Here I collect 11 elemental crystals together with their elastic constant C11, mean nearest-neighbour distance, elastic constant C12 and maximum zone-centre phonon frequency without LO shift. All values come from my own PET-OMAD-S calculations in UPET 0.3.1.

<table>
<tr><th>crystal</th><th>C11 (GPa)</th><th>mean nearest-neighbour distance (Å)</th><th>C12 (GPa)</th><th>max. phonon at Γ, no LO shift (cm⁻¹)</th></tr>
<tr><td>C (diamond)</td><td>960.4</td><td>1.539</td><td>156</td><td>1271.81</td></tr>
<tr><td>Si (diamond)</td><td>137.4</td><td>2.353</td><td>63</td><td>505.87</td></tr>
<tr><td>Si (R-3)</td><td>157.2</td><td>2.360</td><td>56</td><td>487.98</td></tr>
<tr><td>Si (I4_1/amd)</td><td>160.2</td><td>2.478</td><td>119</td><td>341.09</td></tr>
<tr><td>Li (hcp)</td><td>18.7</td><td>3.052</td><td>13</td><td>326.13</td></tr>
<tr><td>P (R-3m)</td><td>206.5</td><td>2.303</td><td>38</td><td>307.07</td></tr>
<tr><td>Rh (hcp)</td><td>513.7</td><td>2.664</td><td>165</td><td>243.82</td></tr>
<tr><td>Se (P3_221)</td><td>33.9</td><td>2.440</td><td>13</td><td>198.18</td></tr>
<tr><td>Re (hcp)</td><td>509.0</td><td>2.731</td><td>254</td><td>146.87</td></tr>
<tr><td>Hf (hcp)</td><td>154.2</td><td>3.094</td><td>63</td><td>115.67</td></tr>
<tr><td>Bi (R-3m)</td><td>61.8</td><td>3.078</td><td>24</td><td>91.35</td></tr>
</table>

On the whole, crystals with a higher elastic constant C12 also have a higher elastic constant C11, though the rule is not strict. Compare Si (diamond) and P. The elastic constant C12 is 63 GPa for Si (diamond) and 38 GPa for P, the elastic constant C11 137.4 GPa and 206.5 GPa. Here the crystal with the higher elastic constant C12 has the lower elastic constant C11, contrary to the trend. Another exception I want to point out is Re against C: Re has the higher elastic constant C12 (254 GPa versus 156 GPa), but its elastic constant C11 of 509.0 GPa is lower than the 960.4 GPa of C.